**Calculated band gap, effective electron mass and effective hole mass, crystals of four elements**

The band gap, effective electron mass and effective hole mass given here for 10 crystals of four elements came from rev-vdW-DF2 calculations run in VASP. Before these calculations, all structures were relaxed with PBEsol. The mean atomic mass was worked out from the formula and was not part of the computed results. Some of the crystals listed here exist only on paper. The calculations did not establish whether each of them can be made.

```
crystal             band gap (eV)  mean atomic mass (u)  electron mass (mₑ)  hole mass (mₑ)
MgGa2TeSe3 (P1)               1.6                    75               0.166            0.34
Cs2Pb2Br5Cl (Fmm2)            1.8                   112               0.230            0.23
Ca6AsPN2 (Pmn2_1)             1.0                    37               0.406            0.35
Ca12AsP3N4 (Pm)               1.1                    35               0.443            0.40
SrCaHf2O6 (Amm2)              3.2                    58               0.654            0.93
Al2Ga2Se3S3 (Cm)              0.8                    53               0.182            0.83
MgZn2CdTe4 (Pm)               1.0                    97               0.096            0.27
Ca12As3PN4 (Pm)               0.9                    40               0.366            0.30
MgGa2Te2Se2 (C2)              1.4                    82               0.167            0.27
GaInC3N6 (R3c)                2.0                    28               0.922            1.95
```

The largest effective electron mass in the table belonged to GaInC3N6 (0.922 mₑ), the smallest to MgZn2CdTe4 (0.096 mₑ). A higher mean atomic mass tended to go with a smaller effective electron mass in this table. An example that did not follow was Cs2Pb2Br5Cl against MgGa2TeSe3. The mean atomic mass was 112 u for Cs2Pb2Br5Cl and 75 u for MgGa2TeSe3, yet the effective electron mass of Cs2Pb2Br5Cl (0.230 mₑ) was larger than that of MgGa2TeSe3 (0.166 mₑ). Averaged over the 3 crystals that contain magnesium, the effective electron mass was 0.143 mₑ. For the remaining crystals the mean was 0.458 mₑ.